The volume per atom and formation energy tabulated here were calculated for 20 crystals that contain tin. The calculations used MACE-MPA-0 and were run in MACE 0.3.16. Of the quantities tabulated, only the mean atomic mass is obtained from the formula rather than calculated. Calculations of this kind do not show whether all of these crystals can be made, and some exist only on paper.

```
crystal      structure  volume per atom (Å³)  formation energy (eV/atom)  mean atomic mass (u)
Li2CoSnS4        I-42m                 21.07                     -0.6995                  40.0
ZnSnO3             R3c                 11.71                     -1.6795                  46.4
SnTeO5            Pnma                 19.04                     -1.1018                  46.6
Zn3SnO4         P4/mmm                 12.22                     -1.1512                  47.4
CaHfTiSnO6       F-43m                 13.01                     -2.8897                  48.1
SnO2              Pbcn                 12.29                     -1.8096                  50.2
CeSnO4          P4/nmm                 12.44                     -2.5553                  53.8
SrTiSnPbO6      P4/mmm                 13.15                     -2.3937                  55.7
LaNbSn2O6       P4/mmm                 16.39                     -1.9313                  56.5
LiNi3Cu3Sn        Amm2                 12.65                     -0.0595                  61.5
TiCo2Sn        Heusler                 13.88                     -0.3646                  71.1
MnNi2Sn        Heusler                 13.95                     -0.1946                  72.8
CoNi3Cu2Sn2         Pm                 13.29                     -0.0580                  74.9
Ge5Sn            I-4m2                 25.16                      0.0329                  80.3
GeSn2C          Pmn2_1                 22.05                      0.4932                  80.5
In2Ni3Sn         P-6m2                 17.53                     -0.2051                  87.4
Ag5Pd4Sn3         P3m1                 18.01                     -0.2250                 110.1
GaAuPd2Sn         P3m1                 19.09                     -0.3485                 119.6
CdAuSn8           C222                 27.15                      0.0013                 125.9
In3CuAu2Sn6         Cm                 26.27                     -0.0101                 126.2
```

- Crystals with a larger volume per atom tend, on the whole, to have a higher formation energy as well.
- Li2CoSnS4 and CoNi3Cu2Sn2 illustrate an exception: the volume per atom of Li2CoSnS4 (21.07 Å³) is larger than that of CoNi3Cu2Sn2 (13.29 Å³), but the formation energy of Li2CoSnS4 (-0.6995 eV/atom) is lower than that of CoNi3Cu2Sn2 (-0.0580 eV/atom).
- Splitting the table, the 3 entries that contain gold average 24.17 Å³ in volume per atom, compared with 15.76 Å³ for the others.